# Calculated band gaps for crystals that contain zinc

This page collects 17 crystals that contain zinc together with their band gaps, which we calculated with LDA using GPAW 26.7.0. These calculations start from structures that had already been relaxed with r2SCAN. The mean atomic mass is not a result of the calculations but follows directly from the chemical formula.

```
crystal               mean atomic mass (u)  band gap (eV)
ZnS (wurtzite)                       48.72           1.98
ZnAgP (half-Heusler)                 68.07           0.00
Y2Zn17 (R-3m)                        67.86           0.00
Na6ZnS4 (P6_3mc)                     30.14           2.00
Zn3HgTe2S2 (P3m1)                    89.51           0.00
Cu2ZnSnS4 (I-42m)                    54.93           0.00
Zn3HgSe2S2 (Cm)                      77.35           0.48
Zn3Al2S6 (R3)                        40.22           2.37
CaZn3O4 (Amm2)                       37.53           1.16
ZnIn4CdO8 (F-43m)                    54.65           1.03
ZnGeO3 (R3c)                         37.20           1.66
ZnAu (Pmma)                         131.18           0.00
ZnCuN (half-Heusler)                 47.64           0.00
KZnP (P6_3/mmc)                      45.15           0.75
Mg3ZnTe4 (Cmmm)                      81.09           0.32
Mg5ZnO6 (Cmmm)                       23.57           2.77
Zn3As2 (P4_2/nmc)                    69.20           0.00
```

Taken as a group, the 4 crystals that contain oxygen have a mean band gap of 1.66 eV, the others one of 0.61 eV. Crystals with a higher mean atomic mass mostly have a smaller band gap, although the trend is not strict.

One exception to this is Zn3HgSe2S2, which has a higher mean atomic mass than ZnCuN (77.35 u against 47.64 u), yet its band gap of 0.48 eV is larger than the 0.00 eV of ZnCuN. Mg3ZnTe4 and Y2Zn17 also go against the tendency. The mean atomic mass of Mg3ZnTe4 is higher at 81.09 u, compared with 67.86 u for Y2Zn17, but its band gap is larger, 0.32 eV against 0.00 eV.

Band gaps calculated with LDA are usually smaller than measured ones.